### Band gaps computed for crystals that contain silver

For 13 crystals that contain silver, the band gaps were calculated at the G0W0@PBEsol level using VASP 6.6.1. The results are collected in the following table. Structural relaxation was carried out separately, with PBEsol, prior to these calculations. The mean atomic mass is not a result of the calculations. It follows directly from the chemical formula.

| crystal | structure | mean atomic mass (u) | band gap (eV) |
|---|---|---|---|
| LiAgF2 | R-3m | 38 | 3.448 |
| NaAgF2 | P4/mmm | 42 | 2.419 |
| KAgO2 | P2_1/c | 45 | 1.710 |
| ScAgO2 | P6_3/mmc | 46 | 3.545 |
| LiAgCl2 | P4/mmm | 46 | 2.753 |
| LiAgCl2 | R-3m | 46 | 4.356 |
| AlGaAg2O4 | P-3m1 | 47 | 2.255 |
| GaAgO2 | R-3m | 52 | 1.709 |
| AgH | wurtzite | 54 | 1.386 |
| AgCl | zinc blende | 72 | 2.586 |
| GaAgSeS | I2_12_12_1 | 72 | 1.362 |
| ScAgSe2 | P-3m1 | 78 | 1.403 |
| GaAgSe2 | I-42d | 84 | 0.978 |

Crystals with a higher mean atomic mass tend to have a smaller band gap. The trend does not hold for every pair. ScAgO2 has the higher mean atomic mass (46 u against 42 u), yet its band gap is larger than that of NaAgF2 (3.545 eV against 2.419 eV). At one end of the band gap range stands LiAgCl2 (R-3m) with 4.356 eV. At the other end stands GaAgSe2 with 0.978 eV. Of the crystals in the table, 3 contain lithium. Their mean band gap is 3.519 eV, against 1.935 eV for the others.